# A comparison of band gap, minimum optical phonon frequency, electronic permittivity and birefringence in crystals of space group R-3 that contain oxygen

The table below lists the band gap, minimum optical phonon frequency, electronic permittivity and birefringence of 10 crystals of space group R-3 that contain oxygen, calculated with r2SCAN in the unnamed plane-wave code.

| crystal | band gap (eV) | min. optical phonon at Γ (cm⁻¹) | electronic relative permittivity | birefringence, extraordinary less ordinary index |
|---|---|---|---|---|
| ZnSiO3 | 4.72 | 147 | 3.539 | 0.025 |
| SrHfO3 | 5.21 | 116 | 3.628 | -0.089 |
| NaNbO3 | 4.57 | 166 | 3.746 | -0.385 |
| HfZnO3 | 4.61 | 110 | 4.328 | -0.121 |
| ZrZnO3 | 4.49 | 124 | 4.521 | -0.145 |
| BaTiO3 | 3.98 | 110 | 4.523 | -0.146 |
| Na2TaNbO6 | 2.82 | -128 | 5.117 | 0.020 |
| WTeO6 | 2.42 | 182 | 5.315 | 0.059 |
| TiZnO3 | 3.49 | 138 | 5.316 | -0.226 |
| TaNbH2O6 | 2.55 | -1530 | 6.527 | -0.024 |

Crystals with a higher electronic permittivity tend to have a smaller band gap, although the trend is not without exceptions. SrHfO3 and ZnSiO3 go against this tendency. SrHfO3 has the higher electronic permittivity of the two (3.628 against 3.539). Yet its band gap is larger: 5.21 eV against 4.72 eV.

Where a phonon frequency in the table is listed as negative, it stands for an imaginary frequency, and the structure is accordingly not stable in this form.